# Values of elastic constant C33 and lattice parameter c for crystals with the wurtzite structure

Calculations with MACE-MPA-0+D3(BJ) in MACE yield the elastic constant C33 and lattice parameter c of the 11 crystals with the wurtzite structure in the table. The column of mean atomic mass is derived from the formula rather than calculated.

```json
[
  {"crystal": "BN", "C33 (GPa)": 1051.7, "mean atomic mass (u)": 12.4, "c (Å)": 4.17},
  {"crystal": "ZnTe", "C33 (GPa)": 97.5, "mean atomic mass (u)": 96.5, "c (Å)": 7.08},
  {"crystal": "CdO", "C33 (GPa)": 96.4, "mean atomic mass (u)": 64.2, "c (Å)": 5.71},
  {"crystal": "ZnO", "C33 (GPa)": 210.3, "mean atomic mass (u)": 40.7, "c (Å)": 5.28},
  {"crystal": "BP", "C33 (GPa)": 368.6, "mean atomic mass (u)": 20.9, "c (Å)": 5.28},
  {"crystal": "HgSe", "C33 (GPa)": 72.4, "mean atomic mass (u)": 139.8, "c (Å)": 7.15},
  {"crystal": "CdS", "C33 (GPa)": 88.5, "mean atomic mass (u)": 72.2, "c (Å)": 6.80},
  {"crystal": "BAs", "C33 (GPa)": 386.2, "mean atomic mass (u)": 42.9, "c (Å)": 5.61},
  {"crystal": "AgH", "C33 (GPa)": 135.5, "mean atomic mass (u)": 54.4, "c (Å)": 5.16},
  {"crystal": "ZnSe", "C33 (GPa)": 128.3, "mean atomic mass (u)": 72.2, "c (Å)": 6.57},
  {"crystal": "CdSe", "C33 (GPa)": 75.1, "mean atomic mass (u)": 95.7, "c (Å)": 7.09}
]
```

A higher elastic constant C33 mostly goes with a lower mean atomic mass. The tendency does not hold for ZnTe and CdS: the elastic constant C33 of ZnTe is higher (97.5 GPa against 88.5 GPa), but its mean atomic mass, 96.5 u, is higher than that of CdS, 72.2 u. The elastic constant C33 ranges from 72.4 GPa for HgSe to 1051.7 GPa for BN.